Here are 14 films that contain iodine. For each I give the mean nearest-neighbour distance and minimum direct gap as I calculated them at the PBEsol level with VASP 6.6.1.

| crystal | crystal structure | film | mean nearest-neighbour distance (Å) | minimum direct gap (eV) |
|---|---|---|---|---|
| Cs2TeI6(111) | Fm-3m | 6.7 Å | 3.1452 | 1.7 |
| Li3Ag2I5(110) | – | 10 Å, Ag at the surface | 2.8749 | 1.7 |
| LiI(110) | rock salt | 8.4 Å | 2.7561 | 3.7 |
| RbKIBr(110) | P4/mmm | 3.5 Å | 3.4592 | 4.1 |
| PtI2(010) | P2_1/c | 12.8 Å | 2.5776 | 0.5 |
| Zn2AsI(11-20) | P3m1 | 4.2 Å | 2.4146 | 2.9 |
| In2Tl3I5(110) | – | 15 Å, In at the surface | 3.4743 | 1.3 |
| Cs2SnI4Br2(110) | Imm2 | 6.6 Å | 2.9711 | 0.8 |
| CsTlICl(110) | P4mm | 17.1 Å | 3.1338 | 2.7 |
| Ca2IN(11-20) | R-3m | 5.6 Å | 2.5253 | 0.7 |
| Ag2IBr(11-20) | R3m | 4.5 Å | 2.6199 | 2.0 |
| Na2Li3I5(110) | – | 10 Å, Na at the surface | 2.9389 | 3.2 |
| CsI(110) | CsCl type | 19.1 Å | 3.8767 | 3.5 |
| BaSrI2F2(010) | P2_1/m | 6.8 Å | 2.6619 | 4.1 |

In this table, mean nearest-neighbour distance does not follow minimum direct gap in any consistent direction. Of all the crystals here, CsI(110) has the largest mean nearest-neighbour distance, 3.8767 Å, and Zn2AsI(11-20) the smallest mean nearest-neighbour distance, 2.4146 Å.